This table covers 6 sheets that contain selenium. Its columns give the energy above the bulk, electron affinity and mean nearest-neighbour distance. The numbers come from LDA calculations run in VASP.

```
crystal      form  energy above the bulk (J/m²)  electron affinity (eV)  mean nearest-neighbour distance (Å)
MoSe2    2 layers                         0.211                   4.224                               2.5060
SnSeS    2 layers                         0.199                   5.391                               2.6149
InSe     3 layers                         0.154                   4.851                               2.6218
HfSe2    4 layers                         0.248                   5.392                               2.6366
ZrSe2    2 layers                         0.251                   5.488                               2.6594
Bi2Se3   2 layers                         0.273                   5.389                               2.8791
```

Which crystal has the largest mean nearest-neighbour distance? The answer is Bi2Se3, with 2.8791 Å. The smallest mean nearest-neighbour distance is found for MoSe2, with 2.5060 Å. Now compare the energy above the bulk with the mean nearest-neighbour distance. Crystals with a higher energy above the bulk mostly have a larger mean nearest-neighbour distance as well. This is a tendency, not a strict rule. The trend has exceptions, and MoSe2 and InSe are one example. MoSe2 has a higher energy above the bulk than InSe (0.211 J/m² versus 0.154 J/m²). Still, the mean nearest-neighbour distance of MoSe2 is smaller (2.5060 Å versus 2.6218 Å).